# Crystals of space group P-3m1: basal-plane product of resistivity and mean free path and transverse speed of sound

This screening covers 14 crystals of space group P-3m1. For each crystal, the basal-plane product of resistivity and mean free path and transverse speed of sound were computed at the PBEsol level using VASP.

| crystal | basal-plane product of resistivity and mean free path (×10⁻¹⁶ Ω m²) | transverse speed of sound (km/s) |
|---|---|---|
| HfNbC2 | 11.42 | 4.0 |
| In3Pd2 | 13.04 | 2.2 |
| Al3Cu2 | 12.53 | 3.2 |
| Zr2PC | 12.45 | 3.4 |
| Zr2AlRu3 | 19.61 | 3.2 |
| Ga3Pt2 | 14.44 | 1.9 |
| Hf2TiC2N | 12.38 | 4.3 |
| SrAl2Si2 | 47.58 | 3.6 |
| KTiS2 | 12.41 | 3.5 |
| TaMo2C2N | 6.24 | 3.7 |
| Hf2PC | 12.62 | 2.7 |
| Al3Fe2Ni | 12.19 | 4.5 |
| In3Ir2 | 8.89 | 2.1 |
| NiAgSn2 | 9.33 | 2.1 |

Of all crystals listed, Al3Fe2Ni has the highest transverse speed of sound (4.5 km/s). Ga3Pt2 has the lowest transverse speed of sound (1.9 km/s). Knowing the basal-plane product of resistivity and mean free path of a crystal in this table does not help predict its transverse speed of sound. In basal-plane product of resistivity and mean free path, Hf2TiC2N and Hf2PC are almost the same, with 12.38 ×10⁻¹⁶ Ω m² and 12.62 ×10⁻¹⁶ Ω m². In transverse speed of sound, they differ markedly, with 4.3 km/s and 2.7 km/s.